# Crystals of space group P4/mmm: Young's modulus, elastic constant C33, volume per atom and elastic constant C13

This section treats 13 crystals of space group P4/mmm. The table gives their Young's modulus, elastic constant C33, volume per atom and elastic constant C13, each computed with PET-OMAD-S in UPET.

| crystal | Young's modulus (GPa) | C33 (GPa) | volume per atom (Å³) | C13 (GPa) |
|---|---|---|---|---|
| NaLiSc2Te4 | 71.33 | 139 | 25.5 | 19.31 |
| SbSe3 | 63.35 | 159 | 23.5 | 37.41 |
| CuRe | 173.39 | 321 | 13.1 | 168.28 |
| TiTa2Ru3 | 198.87 | 301 | 15.0 | 219.07 |
| PtPbTeSe | 69.51 | 180 | 23.9 | 20.22 |
| YPbPS | 93.92 | 152 | 23.6 | 25.20 |
| CsHgIBr2 | 28.88 | 50 | 36.4 | 14.52 |
| LiCu4As2P | 38.78 | 122 | 18.7 | 40.15 |
| Mg2PbPBr3 | 58.11 | 82 | 26.0 | 16.77 |
| MgZnAu6 | 74.07 | 168 | 16.5 | 124.51 |
| Mg2CdAsCl3 | 75.26 | 117 | 21.9 | 33.96 |
| CsCdIBr2 | 34.65 | 50 | 35.6 | 15.37 |
| LiBi | 39.86 | 53 | 23.1 | 20.66 |

The table shows a general tendency for the elastic constant C13 to drop as the volume per atom grows. SbSe3 and Mg2CdAsCl3 depart from the trend. With a volume per atom of 23.5 Å³, SbSe3 exceeds Mg2CdAsCl3 (21.9 Å³), yet the elastic constant C13 of SbSe3, 37.41 GPa, is higher than that of Mg2CdAsCl3, 33.96 GPa. CsHgIBr2 shows the largest volume per atom in the table (36.4 Å³), while CuRe shows the smallest (13.1 Å³). Not every crystal in this set is known to be makeable, since calculations of this kind do not decide the question. Some exist only on paper.